The table lists the elastic constant C11, transverse speed of sound and longitudinal speed of sound of 15 crystals of space group Fm-3m. All values were calculated with EAM in LAMMPS.

```
crystal  C11 (GPa)  transverse speed of sound (km/s)  longitudinal speed of sound (km/s)
Fe7Cu          115                             1.936                               4.339
Al7Ag          117                             2.684                               5.782
AlAg7          121                             1.778                               3.815
Cu7Au          123                             1.582                               3.695
Au7Pt          187                             1.205                               3.238
CuAu7          189                             1.333                               3.379
Pd7W           193                             1.773                               4.174
AlPd7          209                             2.064                               4.665
Ni7Au          222                             2.531                               4.907
FeNi7          224                             2.975                               5.579
Ni7Pd          234                             2.841                               5.442
Ni7Cu          239                             3.069                               5.664
FeNi6Pt        242                             2.544                               5.084
NiMo3          312                             3.161                               5.766
AgMo3          318                             2.994                               5.732
```

AgMo3 has the highest elastic constant C11 in the table, at 318 GPa. Fe7Cu has the lowest elastic constant C11, at 115 GPa. As a rule, a higher transverse speed of sound comes with a higher elastic constant C11 here, with some exceptions. Al7Ag and Pd7W run the other way. The transverse speed of sound of Al7Ag, at 2.684 km/s, is higher than the 1.773 km/s of Pd7W, yet the elastic constant C11 of Al7Ag is lower, at 117 GPa against 193 GPa. Fe7Cu and Au7Pt break the pattern too. With 1.936 km/s, Fe7Cu has the higher transverse speed of sound of the two, while Au7Pt has 1.205 km/s. Even so, Fe7Cu has the lower elastic constant C11: 115 GPa, compared with 187 GPa for Au7Pt. Crystals that contain nickel (6 of them) average 246 GPa in elastic constant C11, against 175 GPa for the remainder. Compare FeNi7 and AgMo3. Their transverse speed of sound is nearly equal, 2.975 km/s and 2.994 km/s, while their elastic constant C11 clearly differs, 224 GPa and 318 GPa.